The table below lists density of states near the Fermi level, entropy at 298 K, Young's modulus and longitudinal speed of sound for 13 crystals that contain lutetium, calculated with PBEsol in VASP.

| crystal | DOS within 0.2 eV of the Fermi level (states/eV per atom) | entropy at 298 K (J/(K·mol of atoms)) | Young's modulus (GPa) | longitudinal speed of sound (km/s) |
|---|---|---|---|---|
| LuRu2Sn (Heusler) | 1.149 | 36.7 | 198.1 | 4.758 |
| Lu3InC (Pm-3m) | 0.140 | 37.1 | 185.1 | 4.401 |
| LuRh2 (cubic Laves) | 0.583 | 38.5 | 210.1 | 4.803 |
| LuAuSn (half-Heusler) | 0.072 | 42.2 | 121.4 | 3.711 |
| LuNi2Sn (Heusler) | 0.638 | 39.7 | 127.8 | 4.267 |
| LuPd2Sn (Heusler) | 0.438 | 46.0 | 88.5 | 3.891 |
| LuAl2 (cubic Laves) | 0.615 | 30.4 | 161.3 | 5.155 |
| LuNi2 (cubic Laves) | 0.610 | 35.0 | 158.3 | 4.430 |
| LuPd2Pb (Heusler) | 0.453 | 49.4 | 77.2 | 3.422 |
| Lu3PbC (Pm-3m) | 0.420 | 38.3 | 167.4 | 3.964 |
| LuZn (CsCl type) | 0.855 | 44.3 | 106.0 | 3.647 |
| LuIn3 (Cu3Au type) | 0.417 | 46.3 | 74.2 | 3.305 |
| LuInCu2 (Heusler) | 0.329 | 41.0 | 121.2 | 4.016 |

As a tendency, the crystals whose entropy at 298 K is higher show a lower longitudinal speed of sound. LuRh2 and Lu3InC do not follow the tendency. The entropy at 298 K is 38.5 J/(K·mol of atoms) for LuRh2 and 37.1 J/(K·mol of atoms) for Lu3InC, so higher for LuRh2, while the longitudinal speed of sound of LuRh2 (4.803 km/s) is higher than that of Lu3InC (4.401 km/s). The highest longitudinal speed of sound in the table is that of LuAl2, at 5.155 km/s, and the lowest is that of LuIn3, at 3.305 km/s.